The table below lists the surface energy and mean nearest-neighbour distance of 14 films with (110) faces that contain palladium, as calculated with MACE-MPA-0 in MACE 0.3.16.

| crystal | crystal structure | film | surface energy (J/m²) | mean nearest-neighbour distance (Å) |
|---|---|---|---|---|
| CdPdO2(110) | Pmna | 7.0 Å | 0.94 | 2.04 |
| NiPdSi2(110) | Pmm2 | 11.4 Å | 0.89 | 2.38 |
| Co2Pd(110) | I4/mmm | 5.6 Å | 1.87 | 2.45 |
| MnFePdSi(110) | F-43m | 8.2 Å | 1.50 | 2.47 |
| AlPd(110) | P2_13 | 3.4 Å | 1.48 | 2.48 |
| Fe2PdRu(110) | P4/mmm | 8.4 Å | 1.72 | 2.55 |
| Ni2PdPt(110) | Pmmm | 4.3 Å | 1.58 | 2.58 |
| CuPd(110) | CsCl type | 6.4 Å | 1.33 | 2.59 |
| ZnPdRuPb(110) | P4mm | 9.1 Å | 0.72 | 2.67 |
| PdIr(110) | P4/mmm | 5.8 Å | 2.09 | 2.68 |
| FePd3(110) | Pmmm | 6.7 Å | 1.39 | 2.69 |
| Hf2Pd(110) | I4/mmm | 4.6 Å | 1.65 | 2.69 |
| LiInAgPd(110) | F-43m | 9.0 Å | 0.82 | 2.77 |
| AuPd(110) | CsCl type | 11.4 Å | 1.10 | 2.79 |

No clear tendency links the mean nearest-neighbour distance with the surface energy in this set of crystals. With mean nearest-neighbour distances of 2.67 Å and 2.68 Å, ZnPdRuPb(110) and PdIr(110) are almost alike in this respect, yet the surface energy is 0.72 J/m² for the one and 2.09 J/m² for the other. The surface energy ranges from 0.72 J/m² for ZnPdRuPb(110) to 2.09 J/m² for PdIr(110).